## The minimum direct gaps of crystals that contain lead

Calculated values of the minimum direct gaps are given below for 12 crystals that contain lead. They were obtained with revPBE, using GPAW 26.7.0. The crystal structures had been relaxed beforehand with r2SCAN. Unlike the other quantities, the mean atomic mass follows from the formula and is not a calculated result.

```
crystal     structure  minimum direct gap (eV)  mean atomic mass (u)
Pb4Se3S          Pmmm                    0.430                 137.2
Si7PbC8          P3m1                    0.797                  31.2
CdPbSe2         P-4m2                    1.245                 119.4
ScNbPb2O6      P4/mmm                    1.454                  64.8
TiSnPb2O6      P4/mmm                    1.876                  67.7
MgPbSeS          Pmm2                    1.882                  85.6
PbTiO3           I4/m                    2.296                  60.6
HfSnPb2O6      P4/mmm                    2.552                  80.8
Ti2SnPb3O9         Cm                    2.670                  65.3
CaZr2PbO6      P4/mmm                    2.996                  52.6
Pb2SO5           C2/m                    3.293                  65.8
BaHf2PbO6        Pmm2                    3.797                  79.8
```

Among the crystals listed, BaHf2PbO6 has the largest minimum direct gap, at 3.797 eV, whereas the smallest minimum direct gap, 0.430 eV, belongs to Pb4Se3S. No clear relation between the mean atomic mass and the minimum direct gap can be discerned in this table. The 8 crystals that contain oxygen have a mean minimum direct gap of 2.617 eV, while the mean for the remaining crystals is 1.089 eV. For ScNbPb2O6 and Pb2SO5 the mean atomic mass is practically the same, 64.8 u against 65.8 u. The minimum direct gap, however, is 1.454 eV in the one case and 3.293 eV in the other. The calculations do not establish that every one of these crystals can be made, and a number of them exist only on paper.